## Table of maximum atomic spin moment, mean nearest-neighbour distance and degree of spin polarisation near the Fermi level for crystals of two elements

Each row gives the maximum atomic spin moment, mean nearest-neighbour distance and degree of spin polarisation near the Fermi level of one of 6 crystals of two elements, as calculated with PBEsol in the unnamed plane-wave code.

\begin{tabular}{lrrr}
\hline
crystal & max. spin moment of an atom (μB) & mean nearest-neighbour distance (Å) & degree of spin polarisation (\%) \\
\hline
VSe2 (Imma) & 1.035 & 2.33 & 94 \\
Co6Cu (R-3m) & 1.655 & 2.43 & 67 \\
Co7Cu3 (Amm2) & 1.644 & 2.44 & 56 \\
VCu3 (P6\_3/mmc) & 1.206 & 2.55 & 1 \\
FeBi2 (I4/mcm) & 2.484 & 2.89 & 60 \\
GdAs (rock salt) & 6.933 & 2.90 & 35 \\
\hline
\end{tabular}

Of all entries, GdAs has the largest mean nearest-neighbour distance, at 2.90 Å, and VSe2 the smallest, at 2.33 Å. On the whole, sorting by mean nearest-neighbour distance also sorts by maximum atomic spin moment, with some departures.

VCu3 goes against this: its mean nearest-neighbour distance is larger than that of Co6Cu (2.55 Å against 2.43 Å), yet its maximum atomic spin moment is smaller (1.206 μB against 1.655 μB). FeBi2 and GdAs have nearly the same mean nearest-neighbour distance (2.89 Å and 2.90 Å) but clearly different maximum atomic spin moment (2.484 μB and 6.933 μB).